Gap between filled and empty levels and maximum atomic spin moment across point defects in crystals that contain potassium

Here are 16 point defects in crystals that contain potassium, each with its gap between filled and empty levels and maximum atomic spin moment as calculated with PBE in VASP 6.6.1.

| crystal | crystal structure | defect | gap between filled and empty levels (eV) | max. spin moment of an atom (μB) |
|---|---|---|---|---|
| K2GeAs2 | Ibam | Se-doped, cell of 30 atoms | 0.024 | 0.084 |
| KNbF6 | P4_2/mcm | Sn-doped, cell of 32 atoms | 0.000 | 0.144 |
| KIO4 | I4_1/a | Se-doped, cell of 24 atoms | 0.139 | 0.202 |
| KO | P-62m | Cl-doped, cell of 36 atoms | 0.000 | 0.206 |
| KNaTiF6 | F-43m | Ba-doped, cell of 36 atoms | 0.000 | 0.234 |
| KSbS2 | C2/c | S-on-Sb antisite, cell of 32 atoms | 0.312 | 0.267 |
| KLiTe | P4/nmm | As-doped, −1% biaxial strain in the (001) plane, cell of 24 atoms | 0.000 | 0.269 |
| K2Te | Immm | Sb-doped, +1% biaxial strain in the (110) plane, cell of 24 atoms | 0.047 | 0.271 |
| K2TiF6 | P-3m1 | Ba-doped, cell of 27 atoms | 0.000 | 0.309 |
| KSbSe2 | P2/c | Bi-doped, cell of 32 atoms | 0.321 | 0.331 |
| K2NaCl3 | P-3m1 | Cd-doped, cell of 24 atoms | 0.133 | 0.346 |
| KSrCO3F | Amm2 | Bi-doped, +2% biaxial strain in the (11-20) plane, cell of 28 atoms | 0.690 | 0.414 |
| K4NaCl5 | R-3m | Te-doped, cell of 30 atoms | 0.167 | 0.432 |
| CsK3Br4 | Im-3m | S-doped, cell of 32 atoms | 0.427 | 0.491 |
| KMgF3 | cubic perovskite | Cu-doped, cell of 35 atoms | 0.000 | 0.757 |
| K3Mn2Cl7 | I4/mmm | K vacancy (12-fold site), cell of 23 atoms | 0.000 | 4.298 |

Sorting by gap between filled and empty levels leaves the maximum atomic spin moment scattered without a visible pattern.